**Gap between filled and empty levels and defect formation energy for point defects in crystals that contain phosphorus**

This table collects calculated gap between filled and empty levels and defect formation energy for 8 point defects in crystals that contain phosphorus, obtained with PBEsol as implemented in VASP.

| crystal | crystal structure | defect | gap between filled and empty levels (eV) | defect formation energy (eV) |
|---|---|---|---|---|
| AlGa2InP4 | P-4m2 | Al-on-In antisite, cell of 32 atoms | 1.38 | −0.8 |
| Ga4As3P | P-43m | As-on-P antisite, cell of 32 atoms | 0.71 | 0.1 |
| Ga2In2SbP3 | Cmm2 | Sb-on-Ga antisite, cell of 32 atoms | 0.30 | 1.7 |
| Al5SbAs3P | R3m | Sb-on-Al antisite (site 5 of 5), cell of 70 atoms | 0.26 | 2.4 |
| AlGaIn2P4 | P3m1 | Al-on-P antisite (next to 1 Al and 3 In), cell of 32 atoms | 0.00 | 2.7 |
| CaZn2P2 | C2/m | P vacancy, +1.5% biaxial strain in the (10-10) plane, cell of 29 atoms | 0.00 | 3.0 |
| Al4As3P | Pmm2 | Al vacancy (next to 4 As), −2.4% biaxial strain in the (001) plane, cell of 31 atoms | 0.00 | 3.7 |
| AlGa2P3 | I-4m2 | P vacancy (next to 2 Al and 2 Ga), cell of 29 atoms | 0.00 | 3.8 |

Crystals with a larger gap between filled and empty levels mostly have a lower defect formation energy. Each defect is neutral, and its energy is given for atoms exchanged with the pure elements.